The 11 crystals of the CdI2 type below are listed with their lattice parameter c and volume per atom, computed by PET-OMat-S in UPET 0.3.1. The column of mean atomic mass is obtained directly from the composition.

```
crystal  mean atomic mass (u)  c (Å)  volume per atom (Å³)
V2N                      38.6   4.42                 10.58
Ta2N                    125.3   4.93                 13.52
Li2F                     11.0   5.06                 12.11
RhTe2                   119.4   5.46                 24.73
IrTe2                   149.1   5.47                 25.33
Ta2Si                   130.0   5.55                 17.76
VCr2                     51.6   5.73                 12.51
Na2F                     21.7   5.98                 20.35
Ni2Pd                    74.6   6.23                 12.49
Cu2Pt                   107.4   6.33                 13.32
CoRu2                    87.0   6.36                 12.93
```

The lattice parameter c is largest for CoRu2 and smallest for V2N, at 6.36 Å and 4.42 Å respectively. The data show no systematic dependence of volume per atom on lattice parameter c.